# Crystals that contain copper and their calculated minimum direct gap and formation energy

Below are calculated values of the minimum direct gap and formation energy for 8 crystals that contain copper, obtained with TM in VASP.

\begin{tabular}{lrrr}
\hline
crystal & structure & minimum direct gap (eV) & formation energy (eV/atom) \\
\hline
Ga3CuAs2Se2 & P-4m2 & 0.2 & -0.341 \\
Ga2CuPS2 & I-4m2 & 0.6 & -0.483 \\
NbCuN2 & R-3m & 0.6 & -0.416 \\
MgCuP & P4/nmm & 0.7 & -0.437 \\
TaCu3Se4 & P-43m & 0.9 & -0.202 \\
Zn2InCuS4 & I-42m & 1.0 & -0.616 \\
Zn2GaCuS4 & I-42m & 1.5 & -0.667 \\
SrCu2O2 & I4\_1/amd & 1.7 & -1.372 \\
\hline
\end{tabular}

As a rule, though not in every case, the crystals with a higher formation energy are those with a smaller minimum direct gap. TaCu3Se4 and Ga2CuPS2 go against this tendency: with a formation energy of -0.202 eV/atom, TaCu3Se4 exceeds Ga2CuPS2 (-0.483 eV/atom) in this respect, yet its minimum direct gap, 0.9 eV, is larger than that of Ga2CuPS2, 0.6 eV. The minimum direct gap is largest for SrCu2O2 (1.7 eV) and smallest for Ga3CuAs2Se2 (0.2 eV).